Results for crystals that contain titanium: net spin moments per atom

The table below lists the net spin moments per atom of 7 crystals that contain titanium, calculated with LDA in SIESTA 5.4.2. The underlying structures are those obtained from an earlier relaxation with PBEsol. The mean atomic mass in the table is not a calculated result but follows directly from the chemical formula.

<table>
<tr><th>crystal</th><th>structure</th><th>mean atomic mass (u)</th><th>net moment per atom (μB)</th></tr>
<tr><td>TiTa8AlC6</td><td>P-6m2</td><td>99.7</td><td>0.00</td></tr>
<tr><td>SrTiMnSe4</td><td>Imma</td><td>72.3</td><td>0.70</td></tr>
<tr><td>TiNbAl2Co8</td><td>R3m</td><td>55.5</td><td>0.32</td></tr>
<tr><td>HfTi2VO8</td><td>P2/m</td><td>37.8</td><td>0.08</td></tr>
<tr><td>CaTi4Cu3O12</td><td>Im-3</td><td>30.7</td><td>0.00</td></tr>
<tr><td>Ti3CrMoN5</td><td>I4mm</td><td>36.2</td><td>0.21</td></tr>
<tr><td>TiNi4SnO8</td><td>F-43m</td><td>37.8</td><td>0.57</td></tr>
</table>

Knowledge of the mean atomic mass of a crystal in this table gives little indication of its net spin moment per atom.